Computed mean nearest-neighbour distance and density of crystals that contain sulfur

Below are 12 crystals that contain sulfur. For each one, the table shows the mean nearest-neighbour distance and density that come out of our MACE-MPA-0 calculations in MACE 0.3.16.

| crystal | structure | mean nearest-neighbour distance (Å) | density (g/cm³) |
|---|---|---|---|
| FeNi4CuS8 | F-43m | 2.2065 | 4.77 |
| Cu3AsSe2S2 | P-42m | 2.3342 | 4.96 |
| Zn2SeS | P6_3mc | 2.3962 | 4.56 |
| InTlS2 | P6_3/mmc | 2.8145 | 6.43 |
| TaSO | Pmn2_1 | 2.1127 | 8.08 |
| ZnHgSeS | P3m1 | 2.4846 | 6.21 |
| AlGaIn2S5O | Cm | 2.2896 | 4.25 |
| VMnCoS4 | Imma | 2.2806 | 4.27 |
| La2SnPbS6 | I4/m | 2.6296 | 5.13 |
| SrS2 | I4/mmm | 2.4431 | 3.06 |
| InS | wurtzite | 2.6564 | 4.35 |
| MgCd3Se2S2 | Cmm2 | 2.5572 | 4.42 |

In this table, density and mean nearest-neighbour distance don't track each other in any clear way.